**Fermi velocity and density of states near the Fermi level, calculated for crystals that contain yttrium**

This table holds calculated Fermi velocity and density of states near the Fermi level for 9 crystals that contain yttrium. The method was PBEsol, and the program was FLEUR. All calculations use structures relaxed with PBE.

```
crystal          mean Fermi velocity (×10⁵ m/s)  DOS within 0.2 eV of the Fermi level (states/eV per atom)
YNbZnNi (Pm)                                1.9                                                        1.0
CaY (CsCl type)                             2.3                                                        1.7
YHf2Nb (Pmm2)                               2.7                                                        1.0
YHg (CsCl type)                             3.7                                                        1.0
YTe (NiAs type)                             4.0                                                        0.7
YNb (R-3m)                                  4.4                                                        1.3
YB2 (P6/mmm)                                6.0                                                        0.3
YAu (CsCl type)                             6.1                                                        0.6
YBi (rock salt)                             7.0                                                        0.2
```

Broadly, Fermi velocity falls as density of states near the Fermi level rises. An exception is YNb. Its density of states near the Fermi level, 1.3 states/eV per atom, is higher than that of YNbZnNi, 1.0 states/eV per atom, but its Fermi velocity, 4.4 ×10⁵ m/s, is higher than the 1.9 ×10⁵ m/s of YNbZnNi.

The highest Fermi velocity is that of YBi, at 7.0 ×10⁵ m/s, and the lowest is that of YNbZnNi, at 1.9 ×10⁵ m/s. For the 3 crystals that contain niobium, the Fermi velocity averages 3.0 ×10⁵ m/s. The remaining crystals average 4.8 ×10⁵ m/s.